The table below lists the maximum zone-centre phonon frequency without LO shift, band gap and volume per atom of 7 crystals that contain selenium, all calculated with PBEsol in GPAW.

| crystal | max. phonon at Γ, no LO shift (cm⁻¹) | band gap (eV) | volume per atom (Å³) |
|---|---|---|---|
| YHSe (P-6m2) | 1116.80 | 1.36 | 15.9 |
| NaCrSe2 (R-3m) | 264.94 | 0.75 | 20.2 |
| CuSe (P4_2/mmc) | 255.67 | 0.00 | 20.5 |
| Zn3CdSe3S (R3m) | 282.25 | 1.10 | 22.8 |
| CdSe (zinc blende) | 168.41 | 0.48 | 28.0 |
| Sn2TeSe (R-3m) | 128.40 | 0.00 | 28.5 |
| SnPb3Te3Se (P4/mmm) | 118.45 | 0.00 | 31.4 |

On the whole, a higher maximum zone-centre phonon frequency without LO shift goes with a larger band gap in this table. For CuSe and CdSe the tendency does not hold. With 255.67 cm⁻¹, the maximum zone-centre phonon frequency without LO shift of CuSe is higher than the 168.41 cm⁻¹ of CdSe, yet its band gap, 0.00 eV, is smaller than 0.48 eV.